The following table holds outward shift of the neighbours and maximum shift of a host atom of 12 point defects in crystals that contain aluminium, as computed with PBE in the unnamed code.

```
crystal     crystal structure                                                                         defect  mean outward shift of neighbours (Å)  max. shift of a host atom (Å)
Al2Mo                  P4/mmm         Al vacancy, +0.75% biaxial strain in the (001) plane, cell of 47 atoms                                −0.026                            0.0
NbAlN2                  P-3m1  Nb-on-Al antisite, +2.4% biaxial strain in the (0001) plane, cell of 36 atoms                                 0.051                            0.1
HfAl2                P6_3/mmc                              Hf-on-Al antisite (site 1 of 2), cell of 36 atoms                                 0.043                            0.1
TiNbAl2Ru4               R-3m                     Ru vacancy (next to 4 Al, 3 Nb and 1 Ti), cell of 31 atoms                                −0.036                            0.1
Al2GaIn3P6              P-4m2                                            In-on-Al antisite, cell of 24 atoms                                 0.144                            0.1
Al3GaO6                    Cm                                     Al vacancy (site 2 of 3), cell of 29 atoms                                 0.147                            0.2
LuYAl2O6                 Imm2                                            Lu-on-Al antisite, cell of 40 atoms                                 0.176                            0.2
AlN                         –                                      N-on-Al antisite, sheet, cell of 32 atoms                                −0.352                            0.4
Al5Sb2As2P                 Cm                      Al vacancy (next to 1 As, 1 P and 2 Sb), cell of 29 atoms                                −0.251                            0.4
Al2InAs2P                Imm2                                                   As vacancy, cell of 29 atoms                                −0.167                            0.5
Al2In2AsP3               Pmm2                                      P vacancy (site 2 of 2), cell of 31 atoms                                −0.106                            0.5
AlBSb2                    R3m                            Sb vacancy (next to 1 Al and 3 B), cell of 27 atoms                                 0.240                            0.6
```

In this table the maximum shift of a host atom and the outward shift of the neighbours show no clear relation. Among these crystals, 3 contain arsenic. Their outward shift of the neighbours averages −0.175 Å, while the rest average 0.043 Å.